Calculated mean nearest-neighbour distance and surface energy of films that contain zirconium

We calculated the mean nearest-neighbour distance and surface energy of 7 films that contain zirconium with CHGNet 0.3.0 as implemented in the chgnet package, and the values are collected in the table.

| crystal | crystal structure | film | mean nearest-neighbour distance (Å) | surface energy (J/m²) |
|---|---|---|---|---|
| ZrHfO4(010) | Pmmn | 5.4 Å | 2.06 | 1.3 |
| ZrTi2C3(10-10) | P-3m1 | 8.2 Å | 2.07 | 2.8 |
| ZrCuSi2(100) | P4/nmm | 3.7 Å | 2.44 | 1.1 |
| Zr2CoP(010) | P2_1/m | 3.6 Å | 2.38 | 1.5 |
| ZrO2(010) | P2_1/c | 7.9 Å | 2.05 | 1.6 |
| ZrGaCo2(110) | Heusler | 8.5 Å | 2.49 | 1.1 |
| ZrTiN2(11-20) | R-3m | 4.6 Å | 2.11 | 1.5 |

On the whole, the surface energy and the mean nearest-neighbour distance moved in opposite directions: crystals whose surface energy was higher mostly had a smaller mean nearest-neighbour distance. For Zr2CoP(010) and ZrHfO4(010), the relation was reversed: Zr2CoP(010) had the higher surface energy (1.5 J/m², compared with 1.3 J/m²), yet its mean nearest-neighbour distance (2.38 Å) was larger than that of ZrHfO4(010) (2.06 Å).